Point defects in crystals that contain rhodium: distance to the site's neighbours and change in volume per atom

The table listed the distance to the site's neighbours and change in volume per atom of 14 point defects in crystals that contain rhodium, calculated with r2SCAN in VASP 6.6.1.

| crystal | crystal structure | defect | mean distance to neighbours (Å) | change in volume (%) |
|---|---|---|---|---|
| LiRhB2 | P-6m2 | C-doped, cell of 24 atoms | 1.487 | -0.3 |
| RhAgO2 | R-3m | 25% Mn | 1.965 | -0.7 |
| Rh2O3 | R-3c | 16.7% N | 1.994 | -0.7 |
| Rh3Sn2S2 | R-3m | P-doped, cell of 28 atoms | 2.271 | -0.2 |
| YRh2Ge2 | I4/mmm | 25% Si | 2.388 | -1.7 |
| Rh2Bi | antifluorite | Ge-doped, cell of 24 atoms | 2.505 | -2.6 |
| Li2GaRh | F-43m | Ir-doped, cell of 32 atoms | 2.575 | 0.0 |
| RhSbS | P2_13 | 25% Cl | 2.608 | 2.8 |
| Rh | fcc | 3.7% V | 2.644 | -0.3 |
| Ti2Rh | I4/mcm | 12.5% Ag | 2.714 | 0.2 |
| AlRh3 | P6_3/mmc | Cd-doped, cell of 24 atoms | 2.747 | 1.7 |
| TiRh2W | P4/mmm | 25% Mo | 2.759 | -0.2 |
| Ti2Ga2PtRh | P-6m2 | 25% Nb | 2.852 | 0.9 |
| RhSb3 | Im-3 | 8.33% Pb | 2.853 | 1.1 |

The largest distance to the site's neighbours was calculated for RhSb3 with 8.33% Pb, at 2.853 Å, and the smallest distance to the site's neighbours for C-doped LiRhB2, at 1.487 Å. The table showed a tendency for crystals of larger change in volume per atom to have a larger distance to the site's neighbours. An exception was C-doped LiRhB2: its change in volume per atom of -0.3 % was larger than the -2.6 % of Ge-doped Rh2Bi, yet its distance to the site's neighbours, 1.487 Å, was smaller than that of Ge-doped Rh2Bi, 2.505 Å. Taken separately, the 3 crystals that contain titanium averaged 2.775 Å in distance to the site's neighbours, while the others averaged 2.367 Å.